**Values of minimum optical phonon frequency and density for crystals that contain scandium**

We calculated the minimum optical phonon frequency and density of 16 crystals that contain scandium with MACE-MPA-0, using MACE, and collected the results in this table.

```
crystal              min. optical phonon at Γ (cm⁻¹)  density (g/cm³)
ScTiO3 (R3m)                                   -89.3            3.714
Li2YScS4 (C2/m)                                106.2            2.973
LiScO2 (P6_3/mmc)                              -72.8            2.716
LaLuSc2O6 (I-42m)                             -217.2            6.482
ScB2 (P6/mmm)                                  374.7            3.676
LiMg2Sc3In2 (P-4m2)                             62.6            3.953
ScMnAu2O4 (P-3m1)                              -69.5            8.386
ScIn2BN4 (P3m1)                               -225.4            5.313
YScAl2O6 (Imm2)                                -75.8            4.671
La3ScO6 (Cm)                                    67.8            5.499
LaSc3O6 (P3m1)                                  81.0            4.867
La2LuScO6 (P3m1)                                45.9            6.824
Sc2AlRuO6 (I4/m)                              -318.8            5.040
Li2ScSbS4 (C2/m)                                75.6            3.303
Sc2ZrS2N2 (P-6m2)                             -106.8            3.818
ScAlGaInO6 (R3)                                146.3            5.442
```

At 374.7 cm⁻¹, the minimum optical phonon frequency of ScB2 is the highest minimum optical phonon frequency here. The lowest minimum optical phonon frequency is that of Sc2AlRuO6, at -318.8 cm⁻¹. The density doesn't follow the minimum optical phonon frequency in any obvious pattern across this table. Where you see a negative value in the phonon table, read it as an imaginary frequency. Any such mode tells us this form of the structure is not stable.